Below are 9 crystals of space group Cmmm. Their formation energy and mean nearest-neighbour distance were calculated using SCAN+rVV10 as implemented in VASP 6.6.1.

| crystal | formation energy (eV/atom) | mean nearest-neighbour distance (Å) |
|---|---|---|
| W4C3 | 0.16 | 2.1460 |
| Mo4C3 | -0.01 | 2.1410 |
| Ta2Se5 | -0.35 | 2.4883 |
| V4C3 | -0.60 | 2.0148 |
| Ta2S5 | -0.73 | 2.3678 |
| Ti4C3 | -0.96 | 2.1145 |
| IrRuO4 | -1.14 | 1.9422 |
| RuWO4 | -1.73 | 1.9537 |
| Ta2O5 | -3.10 | 1.9262 |

The mean nearest-neighbour distance generally follows the formation energy: where one is higher, the other is usually larger. One exception is W4C3, whose formation energy of 0.16 eV/atom is higher than the -0.35 eV/atom of Ta2Se5, whilst its mean nearest-neighbour distance, 2.1460 Å, is smaller than 2.4883 Å. At the top end, Ta2Se5 reaches a mean nearest-neighbour distance of 2.4883 Å, and at the bottom end Ta2O5 has 1.9262 Å.